## Calculated surface energy and density of states near the Fermi level for films that contain silicon

The table lists surface energy and density of states near the Fermi level for 12 films that contain silicon, all calculated with r2SCAN in VASP.

| crystal | crystal structure | film | surface energy (J/m²) | DOS within 0.2 eV of the Fermi level (states/eV per atom) |
|---|---|---|---|---|
| Ti2CoNi2Si4(11-20) | P3m1 | 7.7 Å | 2.15 | 0.555 |
| HfCoNiSi2(100) | P4/nmm | 3.7 Å | 2.35 | 0.717 |
| Ti2NiPtSi2(100) | Pmn2_1 | 7.4 Å | 2.54 | 0.729 |
| ZrTiSi4(010) | P-1 | 10.0 Å | 1.71 | 0.475 |
| VMo4Si2Ge(101) | I4/mcm | 8.6 Å | 2.19 | 0.694 |
| TiPdSi2(010) | P2_1/m | 7.0 Å | 1.43 | 0.559 |
| CoNiSi2(010) | Pmn2_1 | 10.3 Å | 2.85 | 0.655 |
| Zr3Ti3SiGe2(10-10) | P-62m | 18.2 Å | 2.25 | 0.732 |
| Ti2Ni2SiGe(010) | P2_1/m | 3.7 Å | 2.21 | 0.751 |
| NiSi(100) | Pmmn | 8.8 Å | 1.63 | 0.367 |
| MoSiC2(11-20) | P3m1 | 4.6 Å | 2.02 | 0.439 |
| NiPdSi2(010) | Pmmn | 9.9 Å | 1.35 | 0.315 |

The highest surface energy in the table is that of CoNiSi2(010) (2.85 J/m²), the lowest that of NiPdSi2(010) (1.35 J/m²). In crystals whose density of states near the Fermi level is higher, the surface energy is mostly higher. Ti2Ni2SiGe(010) goes against this: its density of states near the Fermi level is higher than that of CoNiSi2(010) (0.751 states/eV per atom against 0.655 states/eV per atom), yet its surface energy of 2.21 J/m² is lower than the 2.85 J/m² of CoNiSi2(010). Mean surface energy: 2.45 J/m² for the 3 crystals that contain cobalt, 1.93 J/m² for the rest.